Listed here are Poisson's ratio, Young's modulus and bulk modulus for 16 crystals of space group P-4m2 that contain selenium. The values were obtained from calculations with PBEsol in VASP. The mean atomic mass is not a calculated result. It follows directly from the chemical formula.

| crystal | Poisson's ratio | Young's modulus (GPa) | mean atomic mass (u) | bulk modulus (GPa) |
|---|---|---|---|---|
| Mg2SeS | 0.359 | 44.8 | 39.91 | 52.95 |
| Al3CuP2Se2 | 0.305 | 92.6 | 45.55 | 79.03 |
| MnBeSe2 | 0.341 | 62.9 | 55.47 | 65.93 |
| Be2TeSe | 0.225 | 112.8 | 56.15 | 68.36 |
| Ga3CuP2Se2 | 0.283 | 101.0 | 61.58 | 77.58 |
| Mg2TeSe | 0.358 | 35.5 | 63.80 | 41.63 |
| Zn3CdSe4 | 0.327 | 64.4 | 78.05 | 61.93 |
| CsKZnSe2 | 0.391 | 18.2 | 79.07 | 27.85 |
| CsRbMgSe2 | 0.326 | 25.6 | 80.12 | 24.50 |
| Zn4Te3Se | 0.300 | 64.4 | 90.41 | 53.55 |
| InAgSe2 | 0.379 | 39.5 | 95.16 | 54.49 |
| ZnCd2HgSe4 | 0.357 | 47.0 | 100.83 | 55.01 |
| ZnHgSe2 | 0.347 | 52.8 | 105.98 | 57.37 |
| Cd4Te3Se | 0.352 | 39.2 | 113.93 | 44.10 |
| HgCdSe2 | 0.372 | 40.0 | 117.74 | 51.89 |
| Hg4Te3Se | 0.360 | 37.0 | 158.02 | 43.89 |

Be2TeSe shows the highest Young's modulus of the table and CsKZnSe2 the lowest. Crystals with a higher Young's modulus mostly have a higher bulk modulus as well. One exception is given by Zn4Te3Se and ZnHgSe2, with values of Young's modulus of 64.4 GPa and 52.8 GPa and values of bulk modulus of 53.55 GPa and 57.37 GPa. Here the crystal with the higher Young's modulus, Zn4Te3Se, has the lower bulk modulus. The Young's modulus decreases steadily down the group in the series Zn4Te3Se 64.4 GPa, Cd4Te3Se 39.2 GPa, Hg4Te3Se 37.0 GPa, in which only one element is varied. Averaged over the 3 crystals that contain magnesium, the Young's modulus is 35.3 GPa. The remaining crystals average 59.4 GPa.